Listed below are the lattice parameter a and density of states near the Fermi level of 12 crystals of space group P3m1 that contain gold, as calculated with WC in SIESTA.

| crystal | a (Å) | DOS within 0.2 eV of the Fermi level (states/eV per atom) |
|---|---|---|
| In2Co2NiAu | 4.3437 | 0.880 |
| InNiAuSn | 4.1269 | 0.518 |
| NiAuPdSn | 3.9999 | 0.507 |
| In2NiAuPd2 | 4.4875 | 0.442 |
| NiAuSnSb | 4.1259 | 0.440 |
| InNi2AuSb | 4.2550 | 0.410 |
| AuPdSnSb | 4.2604 | 0.403 |
| AuPdSiSb | 3.9735 | 0.399 |
| InAuPdSb | 4.2047 | 0.355 |
| GaAuPdSb | 4.0098 | 0.341 |
| In2NiAg2Au | 4.5839 | 0.306 |
| In2NiCu2Au | 4.4137 | 0.299 |

Values of the lattice parameter a range from 3.9735 Å for AuPdSiSb to 4.5839 Å for In2NiAg2Au. A clear correlation between density of states near the Fermi level and lattice parameter a is not found in the present data. A mean lattice parameter a of 4.3451 Å is obtained for the 7 crystals that contain indium, and one of 4.0739 Å for the rest.